Computed mean nearest-neighbour distance and band gap across single layers

Set: 9 single layers. Quantities: mean nearest-neighbour distance and band gap. Source: HSE06 calculations in VASP.

```
crystal     mean nearest-neighbour distance (Å)  band gap (eV)
InCl3                                    2.5336            5.4
InBr3                                    2.6940            4.2
CrCl3                                    2.3482            4.1
InI3                                     2.9268            2.9
In2Si2TeS5                               2.2716            2.5
InSiTeS2                                 2.3134            2.3
Mo4TeSe2S5                               2.4309            2.1
Mo2Te3Se                                 2.6098            1.7
InSnBiTe4                                3.0350            0.6
```

Top of the range in mean nearest-neighbour distance: InSnBiTe4, 3.0350 Å. Bottom: In2Si2TeS5, 2.2716 Å. The band gap gives no useful guide to the mean nearest-neighbour distance for these crystals.